### Results for films with (100) faces: electron affinity, minimum direct gap and ionisation energy

Calculated electron affinity, minimum direct gap and ionisation energy (method r2SCAN, code VASP) are tabulated for 20 films with (100) faces.

```
crystal          crystal structure             film  electron affinity (eV)  minimum direct gap (eV)  ionisation energy (eV)
CsAuO(100)                    Cmcm            5.8 Å                    0.86                     1.87                    2.73
BaH2(100)                     Pnma            6.6 Å                    1.83                     3.26                    4.90
BSbO4(100)                     I-4            4.8 Å                    2.63                     3.93                    6.57
ThSeO(100)                  P4/nmm           10.0 Å                    2.68                     1.84                    4.52
NaLuSeS(100)                I4_1md           11.2 Å                    2.69                     2.64                    5.33
LaHS(100)                   P4/nmm           12.2 Å                    2.87                     1.14                    4.01
SiGe2(100)                    Imma  5.9 Å, H-capped                    3.04                     1.74                    4.78
KAgSb2S4(100)                   C2            6.8 Å                    3.05                     1.91                    4.96
NaNO2(100)                    Imm2            7.1 Å                    3.06                     2.96                    5.85
HfSnO4(100)                   C2/m           10.5 Å                    3.75                     2.67                    6.19
AlIn2SbAs2(100)               Imm2            8.7 Å                    3.83                     1.27                    5.09
ThSbTe(100)                 P4/nmm            8.8 Å                    3.86                     0.61                    4.41
In3As2P(100)                 I-4m2            8.5 Å                    3.96                     1.26                    5.22
Al3Ga2Sb5(100)                Imm2            8.7 Å                    4.00                     0.97                    4.96
CuAsS(100)                    Pnma           11.3 Å                    4.12                     0.40                    4.44
Cd3Se2S(100)                 I-4m2            8.6 Å                    4.21                     1.83                    6.04
AlInP2(100)                  P-4m2           10.0 Å                    4.30                     1.67                    5.55
Al2InSb3(100)                 Imm2            6.7 Å                    4.66                     0.81                    5.04
BeAg2SnSe4(100)                I-4            5.9 Å                    5.30                     0.52                    5.50
ZrGeO4(100)                   Cmmm            9.8 Å                    6.80                     1.13                    7.89
```

Crystals with a larger minimum direct gap tend to have a smaller electron affinity. NaNO2(100) and ThSeO(100) do not follow this: NaNO2(100) has the larger minimum direct gap (2.96 eV against 1.84 eV), but its electron affinity is larger (3.06 eV against 2.68 eV). The minimum direct gap ranges from 0.40 eV for CuAsS(100) to 3.93 eV for BSbO4(100).